Calculated values of the density, mean nearest-neighbour distance and Debye temperature are presented for 12 crystals that contain gallium. The calculations were carried out with SevenNet at the SevenNet-l3i5 level.

```
crystal       structure  density (g/cm³)  mean nearest-neighbour distance (Å)  elastic Debye temperature (K)
GaInSb2            R-3m              6.6                               2.9364                         158.56
Ga3In2Sb5            C2              5.4                               2.7245                         177.80
TaGa6W             C2/m             10.5                               2.6741                         184.19
VGaGe              Fdd2              7.3                               2.6076                         377.23
Ga4In2Sb4AsP         Pm              5.2                               2.5761                         210.43
AlGa2As3          I-4m2              4.5                               2.4884                         294.27
Ga3In2P5             C2              4.3                               2.4253                         344.13
Ga2FeCo            P2_1              8.1                               2.4215                         261.45
Sc2GaInO6         P-3m1              4.9                               2.0880                         424.78
GaInAg2O4          P2/c              6.9                               2.0794                         308.09
Zn2Al2GaInO8       C2/m              5.4                               1.9733                         567.30
Nb3AlGa2N8           Pm              4.7                               1.9371                         361.39
```

The Debye temperature and the mean nearest-neighbour distance broadly move in opposite directions: where the former is higher, the latter is usually smaller. One exception is VGaGe relative to Ga2FeCo. The Debye temperature is 377.23 K for VGaGe and 261.45 K for Ga2FeCo, but the mean nearest-neighbour distance of VGaGe, 2.6076 Å, is larger than the 2.4215 Å of Ga2FeCo.